Crystals with the zinc-blende structure: calculated band gaps

For 11 crystals with the zinc-blende structure, the table gives the band gaps as we calculate them with PBEsol, using Elk. The crystal structures come from an earlier relaxation with PBE. We take the mean atomic mass from the formula, not from the calculations.

| crystal | mean atomic mass (u) | band gap (eV) |
|---|---|---|
| GaBi | 139.35 | 0.00 |
| InSb | 118.29 | 0.00 |
| GaSb | 95.74 | 0.00 |
| CdSe | 95.69 | 0.37 |
| AlSb | 74.37 | 1.18 |
| SiSn | 73.40 | 0.33 |
| InN | 64.41 | 0.00 |
| YN | 51.46 | 1.97 |
| GaP | 50.35 | 1.47 |
| ZnO | 40.69 | 0.55 |
| ScN | 29.48 | 2.35 |

In most cases, a larger band gap goes with a lower mean atomic mass. CdSe and InN go against this tendency: CdSe has the larger band gap (0.37 eV against 0.00 eV), yet its mean atomic mass is higher, 95.69 u against 64.41 u. We split the table into the 3 crystals that contain nitrogen and the others. The mean band gap is 1.44 eV for the first group and 0.49 eV for the second.